## Band gaps calculated for crystals of space group P-4m2 that contain selenium

This table reports the band gaps of 9 crystals of space group P-4m2 that contain selenium, calculated with WC using FLEUR. Prior to computing the properties, each structure was relaxed with r2SCAN. As for the mean atomic mass, it is fixed by the formula and does not depend on the calculations.

| crystal | mean atomic mass (u) | band gap (eV) |
|---|---|---|
| Zn2SeS | 60.45 | 1.46 |
| MgCdSe2 | 73.66 | 1.35 |
| MgZnSe2 | 61.91 | 1.69 |
| InAuSe2 | 117.43 | 0.00 |
| MnBeSe2 | 55.47 | 0.26 |
| InCuSe2 | 84.08 | 0.00 |
| HgCdSe2 | 117.74 | 0.00 |
| Cd2TeSe | 107.85 | 0.31 |
| Mg2SeS | 39.91 | 2.70 |

There is a general tendency for the mean atomic mass to be lower where the band gap is larger. This does not hold for MgCdSe2 compared with MnBeSe2. With a larger band gap, 1.35 eV versus 0.26 eV, MgCdSe2 nonetheless has a higher mean atomic mass, 73.66 u versus 55.47 u. A mean band gap of 1.91 eV is found for the 3 entries that contain magnesium, while the remaining entries give 0.34 eV.